Calculated maximum zone-centre phonon frequency without LO shift, minimum optical phonon frequency and band gap for crystals that contain sulfur

What you see in the table are the maximum zone-centre phonon frequency without LO shift, minimum optical phonon frequency and band gap of 6 crystals that contain sulfur, calculated with r2SCAN+rVV10 using VASP.

| crystal | max. phonon at Γ, no LO shift (cm⁻¹) | min. optical phonon at Γ (cm⁻¹) | band gap (eV) |
|---|---|---|---|
| Ge2SeS (Pmn2_1) | 316 | 27.91 | 1.2 |
| HgGeS (P3m1) | 379 | 23.70 | 0.8 |
| Ga2TeS (P-6m2) | 319 | 14.04 | 0.3 |
| HfSnSe2S2 (P2/m) | 313 | 46.78 | 0.0 |
| BS (R-3m) | 1047 | 211.04 | 2.2 |
| AlS (R-3m) | 502 | 92.28 | 1.6 |

Roughly speaking, the crystals that have the higher maximum zone-centre phonon frequency without LO shift are also the ones with the larger band gap, though there are exceptions. HgGeS and Ge2SeS go against the trend. HgGeS has the higher maximum zone-centre phonon frequency without LO shift of the two (379 cm⁻¹ versus 316 cm⁻¹), but its band gap of 0.8 eV is smaller than the 1.2 eV we get for Ge2SeS. The band gap spans from 0.0 eV for HfSnSe2S2 up to 2.2 eV for BS.